### Crystals of space group I4/mmm: Poisson's ratio and maximum zone-centre phonon frequency without LO shift

What follows is a table of 13 crystals of space group I4/mmm. The Poisson's ratio and maximum zone-centre phonon frequency without LO shift in it were calculated at the MACE-MPA-0 level with MACE 0.3.16.

```
crystal   Poisson's ratio  max. phonon at Γ, no LO shift (cm⁻¹)
Au8Pt               0.421                                   122
LiAu8               0.412                                   281
NiAuSn              0.399                                   162
Co3Ag               0.349                                   224
NiCu2Ru             0.346                                   247
Hf2MoN3             0.340                                   473
Ti2GaCu             0.313                                   259
Ba3Bi2O6            0.281                                   538
ZnSn4Te5            0.281                                   125
SrMnIn2             0.273                                   155
Al3Mo               0.271                                   325
Mn5Fe3              0.254                                   155
LaY3P4              0.224                                   269
```

In this set, Au8Pt has the highest Poisson's ratio, 0.421, and LaY3P4 the lowest, 0.224. For these crystals, knowing the Poisson's ratio doesn't tell you much about the maximum zone-centre phonon frequency without LO shift.